### Arsenic-doped crystals: density of states near the Fermi level and substitution energy

We calculated density of states near the Fermi level and substitution energy for 8 arsenic-doped crystals with rev-vdW-DF2, running CP2K 2026.2. The values follow.

| crystal | crystal structure | defect | DOS within 0.4 eV of the Fermi level (states/eV per atom) | substitution energy (eV) |
|---|---|---|---|---|
| TiMoTe2Se2 | P3m1 | As-doped, cell of 24 atoms | 0.49 | 1.1 |
| ZrMoTe2Se2 | P3m1 | As-doped, cell of 24 atoms | 0.41 | 1.6 |
| HfSnTe2S2 | Imma | As-doped, cell of 24 atoms | 0.37 | 1.1 |
| TaMoS4 | P-6m2 | As-doped, cell of 24 atoms | 0.37 | 2.5 |
| Pt5Se7S3 | P3m1 | As-doped, cell of 45 atoms | 0.23 | 0.2 |
| HfTe2 | CdI2 type | As-doped, cell of 27 atoms | 0.23 | 0.7 |
| GePb | zinc blende | As-doped, cell of 32 atoms | 0.20 | -0.2 |
| Si3C | P-4m2 | As-doped, +1.2% biaxial strain in the (001) plane, cell of 32 atoms | 0.09 | 0.0 |

The highest density of states near the Fermi level is that of As-doped TiMoTe2Se2, at 0.49 states/eV per atom, and the lowest is that of As-doped Si3C, at 0.09 states/eV per atom. Broadly, substitution energy rises with density of states near the Fermi level. The tendency fails for As-doped TiMoTe2Se2 and As-doped TaMoS4: density of states near the Fermi level 0.49 states/eV per atom against 0.37 states/eV per atom, substitution energy 1.1 eV against 2.5 eV. The crystal with the higher density of states near the Fermi level, As-doped TiMoTe2Se2, has the lower substitution energy.

Energies are given for neutral defects, with the pure elements as the source and sink of atoms.